The basal-plane product of resistivity and mean free path, density and volume per atom shown below were not measured but calculated, with r2SCAN in the unnamed plane-wave code, for 10 crystals that contain silicon. The values of mean atomic mass are not outcomes of the calculations but follow from the formula of each crystal.

```
crystal            basal-plane product of resistivity and mean free path (×10⁻¹⁶ Ω m²)  density (g/cm³)  mean atomic mass (u)  volume per atom (Å³)
TaRu3Si2 (P4/mmm)                                                                  6.8           11.137                 90.05                 13.43
Pd4SiGe (P4/mmm)                                                                  15.6            9.165                 87.73                 15.89
NbRu3Si2 (P4/mmm)                                                                  6.7            9.313                 75.38                 13.44
Ru2SiGe3 (P3m1)                                                                   19.0            7.315                 74.69                 16.95
LaAlSi (P-6m2)                                                                    41.0            4.643                 64.66                 23.13
SrZnSi (P6_3/mmc)                                                                 57.0            4.206                 60.36                 23.83
RuMoSiC (P3m1)                                                                     7.5            8.151                 59.28                 12.08
VWSi4 (P4/mmm)                                                                    16.2            7.397                 57.85                 12.99
ZrHfSiN3 (I4mm)                                                                   16.6            8.749                 56.64                 10.75
AlCo2Si2 (P-3m1)                                                                  12.0            5.548                 40.20                 12.03
```

As a rule of thumb for this table, a larger basal-plane product of resistivity and mean free path mostly comes with a lower density, even if not every pair of crystals follows it. Not every pair follows the trend, however. ZrHfSiN3 has a larger basal-plane product of resistivity and mean free path than AlCo2Si2, with 16.6 ×10⁻¹⁶ Ω m² compared with 12.0 ×10⁻¹⁶ Ω m², but its density of 8.749 g/cm³ is higher than the 5.548 g/cm³ of AlCo2Si2. Another case worth looking at is Pd4SiGe, whose basal-plane product of resistivity and mean free path of 15.6 ×10⁻¹⁶ Ω m² is larger than the 7.5 ×10⁻¹⁶ Ω m² of RuMoSiC, while its density of 9.165 g/cm³ is nevertheless higher than the 8.151 g/cm³ we find for RuMoSiC.